Computed values of Young's modulus, volume per atom and longitudinal speed of sound in crystals that contain antimony

The workflow computed Young's modulus, volume per atom and longitudinal speed of sound for 10 crystals that contain antimony. It used PBE as the method and Quantum ESPRESSO as the program. The results are collected in the following table. The mean atomic mass is not a calculated result. It follows directly from the chemical formula.

| crystal | structure | Young's modulus (GPa) | mean atomic mass (u) | volume per atom (Å³) | longitudinal speed of sound (km/s) |
|---|---|---|---|---|---|
| RuSb2 | Pnnm | 191 | 114.86 | 21.9 | 5.0 |
| LaSb | rock salt | 74 | 130.34 | 35.1 | 3.9 |
| Zr4Co4BiSb3 | P-43m | 189 | 97.91 | 19.2 | 5.2 |
| Al2SbP | P-4m2 | 92 | 51.67 | 25.1 | 5.7 |
| Na2NbSbO6 | Fm-3m | 258 | 35.66 | 12.4 | 8.0 |
| GaIn2Sb3 | P3m1 | 52 | 110.77 | 34.4 | 3.5 |
| MoSb | CsCl type | 219 | 108.86 | 18.3 | 5.3 |
| Al4SbAs2P | Cm | 95 | 51.31 | 24.3 | 5.7 |
| B6Sb3AsP2 | P31m | 245 | 47.25 | 15.3 | 7.1 |
| AlSb | zinc blende | 73 | 74.37 | 30.1 | 4.6 |

As a rule, the Young's modulus is lower in crystals whose volume per atom is larger. RuSb2 and Zr4Co4BiSb3 are an example of an exception. Although the volume per atom of RuSb2 is larger, at 21.9 Å³ against 19.2 Å³, its Young's modulus is higher, at 191 GPa against 189 GPa. The highest Young's modulus in the table is that of Na2NbSbO6, 258 GPa. The lowest is that of GaIn2Sb3, 52 GPa. Consider the 3 crystals that contain aluminium. Their Young's modulus averages 87 GPa. The remaining crystals average 175 GPa. Calculations with PBE usually overestimate volumes slightly. The corresponding densities are slightly lower than measured.